## Gap between filled and empty levels and maximum atomic spin moment calculated for point defects in crystals that contain silicon

Listed here are 8 point defects in crystals that contain silicon together with their gap between filled and empty levels and maximum atomic spin moment, which were obtained from PBEsol calculations in GPAW. Prior to computing the properties, each structure was relaxed with PBE.

```
crystal    crystal structure                             defect  gap between filled and empty levels (eV)  max. spin moment of an atom (μB)
Si3SnC4                P-43m  Sn interstitial, cell of 33 atoms                                     0.000                               0.0
TiSiC2                P6_3mc                             25% Bi                                     0.000                               0.2
Si2GeO6                   C2         Al-doped, cell of 36 atoms                                     0.000                               0.1
SiO2                  Pna2_1  Cu interstitial, cell of 25 atoms                                     0.032                               0.2
Si3SnO8                 P2/m                            6.25% N                                     0.160                               0.3
ZrHfSi2O8              I-4m2                            12.5% N                                     0.221                               0.3
SiGeO4                  Cmmm          N-doped, cell of 24 atoms                                     0.429                               0.3
SnSiO4                  P2_1          P-doped, cell of 24 atoms                                     1.106                               0.3
```

Crystals with a larger maximum atomic spin moment tend to have a larger gap between filled and empty levels as well.